# Properties of point defects in crystals that contain yttrium: maximum atomic spin moment, change in volume per atom and distance to the site's neighbours

Using GPAW, the maximum atomic spin moment, change in volume per atom and distance to the site's neighbours of 7 point defects in crystals that contain yttrium were calculated with r2SCAN. The results are tabulated below.

\begin{tabular}{lrrrrr}
\hline
crystal & crystal structure & defect & max. spin moment of an atom (μB) & change in volume (\%) & mean distance to neighbours (Å) \\
\hline
Cs2NaYF6 & Fm-3m & 16.7\% S & 0.49 & 13.89 & 2.725 \\
YAl3O6 & R3 & 16.7\% Ge & 0.27 & 6.75 & 2.175 \\
YHSe & P-6m2 & Bi-doped, cell of 24 atoms & 0.22 & 3.17 & 3.036 \\
KYS2 & R-3m & 12.5\% As & 0.26 & 2.08 & 2.897 \\
YCo5 & P6/mmm & 10\% Ni & 1.85 & -0.40 & 2.427 \\
Y2CdP2Br2 & R3m & 12.5\% Se & 0.07 & -1.26 & 2.860 \\
YAlO3 & R32 & 25\% Ti & 0.73 & -4.54 & 2.090 \\
\hline
\end{tabular}

In general, the distance to the site's neighbours is smaller where the maximum atomic spin moment is larger. Not all crystals follow this pattern. For Cs2NaYF6 with 16.7% S, the maximum atomic spin moment is 0.49 μB and thus larger than the 0.27 μB of YAl3O6 with 16.7% Ge, while the distance to the site's neighbours of Cs2NaYF6 with 16.7% S (2.725 Å) is larger than that of YAl3O6 with 16.7% Ge (2.175 Å).